**Calculated Drude plasma energy, density, product of resistivity and mean free path and mean nearest-neighbour distance of crystals of two elements**

For 7 crystals of two elements, we calculated the Drude plasma energy, density, product of resistivity and mean free path and mean nearest-neighbour distance with RPBE as implemented in SIESTA.

<table>
<tr><th>crystal</th><th>Drude plasma energy (eV)</th><th>density (g/cm³)</th><th>resistivity × mean free path (×10⁻¹⁶ Ω m²)</th><th>mean nearest-neighbour distance (Å)</th></tr>
<tr><td>NiIr (P4/mmm)</td><td>7.00</td><td>16.0</td><td>4.9</td><td>2.620</td></tr>
<tr><td>NbC (rock salt)</td><td>7.36</td><td>7.6</td><td>7.3</td><td>2.253</td></tr>
<tr><td>LiMg (P4/mmm)</td><td>6.96</td><td>1.2</td><td>10.0</td><td>3.001</td></tr>
<tr><td>AlCu (WC type)</td><td>6.33</td><td>5.4</td><td>12.6</td><td>2.628</td></tr>
<tr><td>ZrH2 (I4/mmm)</td><td>3.53</td><td>5.5</td><td>20.0</td><td>2.097</td></tr>
<tr><td>TiC (rock salt)</td><td>3.60</td><td>4.8</td><td>23.4</td><td>2.181</td></tr>
<tr><td>WC (WC type)</td><td>3.06</td><td>15.3</td><td>27.9</td><td>2.216</td></tr>
</table>

A larger product of resistivity and mean free path generally goes with a lower Drude plasma energy, although not in every case. A departure from this pattern appears for NbC and NiIr. The product of resistivity and mean free path is larger for NbC (7.3 ×10⁻¹⁶ Ω m²) than for NiIr (4.9 ×10⁻¹⁶ Ω m²), yet the Drude plasma energy is higher for NbC (7.36 eV) than for NiIr (7.00 eV). NbC shows the highest Drude plasma energy, 7.36 eV. At the other end, WC has the lowest Drude plasma energy, 3.06 eV.